### Computed mean nearest-neighbour distance and surface energy of films with (11-20) faces

We consider 11 films with (11-20) faces. Their mean nearest-neighbour distance and surface energy were computed in MACE 0.3.16 at the MACE-MPA-0 level and are listed below.

```
crystal	crystal structure	film	mean nearest-neighbour distance (Å)	surface energy (J/m²)
AlGaO3(11-20)	R3c	7.4 Å	1.85	1.54
InAlN2(11-20)	R3m	6.7 Å	1.91	1.34
TaNbP2(11-20)	P-6m2	5.0 Å	2.51	1.95
Ag3Pd(11-20)	P-6m2	7.0 Å	2.80	0.99
AlBP2(11-20)	R3m	3.5 Å	1.98	0.46
Y2Ni2BiSb(11-20)	R3m	6.7 Å	2.70	1.10
MoC(11-20)	WC type	7.2 Å	2.13	3.20
Al2Co(11-20)	CdI2 type	4.1 Å	2.35	1.62
GaAlP2(11-20)	P3m1	11.7 Å	2.35	0.74
GaBSb2(11-20)	R3m	8.1 Å	2.36	0.32
CoPd(11-20)	R-3m	7.9 Å	2.51	1.65
```

Of all entries, Ag3Pd(11-20) has the largest mean nearest-neighbour distance (2.80 Å). At the other end stands AlGaO3(11-20), with 1.85 Å. In this table, the mean nearest-neighbour distance and the surface energy show no clear relation. In mean nearest-neighbour distance, Al2Co(11-20) and GaBSb2(11-20) are nearly alike, at 2.35 Å and 2.36 Å. In surface energy they differ clearly, at 1.62 J/m² and 0.32 J/m².